Calculated net spin moments per atom of 10 crystals that contain nickel. Method PBEsol, program CP2K 2026.2. Unlike the other columns, mean atomic mass follows directly from the formula.

<table>
<tr><th>crystal</th><th>structure</th><th>net moment per atom (μB)</th><th>mean atomic mass (u)</th></tr>
<tr><td>MnNi2Mo</td><td>Pmmm</td><td>0.000</td><td>67.07</td></tr>
<tr><td>Al4Ni15Ge</td><td>P4/mmm</td><td>0.117</td><td>53.05</td></tr>
<tr><td>LaNi4Pt</td><td>Cmmm</td><td>0.201</td><td>94.79</td></tr>
<tr><td>MgNiF4</td><td>Cmmm</td><td>0.333</td><td>26.50</td></tr>
<tr><td>Ni2Cu</td><td>I4/mmm</td><td>0.386</td><td>60.31</td></tr>
<tr><td>MnNiPtGe</td><td>F-43m</td><td>1.010</td><td>95.34</td></tr>
<tr><td>FeCoNi2</td><td>P4mm</td><td>1.397</td><td>58.04</td></tr>
<tr><td>MnFeNiPd</td><td>Pmmm</td><td>1.829</td><td>68.97</td></tr>
<tr><td>MnFeNiPt</td><td>P4/mmm</td><td>1.834</td><td>91.14</td></tr>
<tr><td>Fe2Ni</td><td>I4/mmm</td><td>1.855</td><td>56.79</td></tr>
</table>

Net spin moment per atom is largest for Fe2Ni (1.855 μB) and smallest for MnNi2Mo (0.000 μB). No clear link between net spin moment per atom and mean atomic mass appears here. For MnFeNiPt and Fe2Ni, net spin moment per atom is nearly equal at 1.834 μB and 1.855 μB, yet mean atomic mass is 91.14 u and 56.79 u.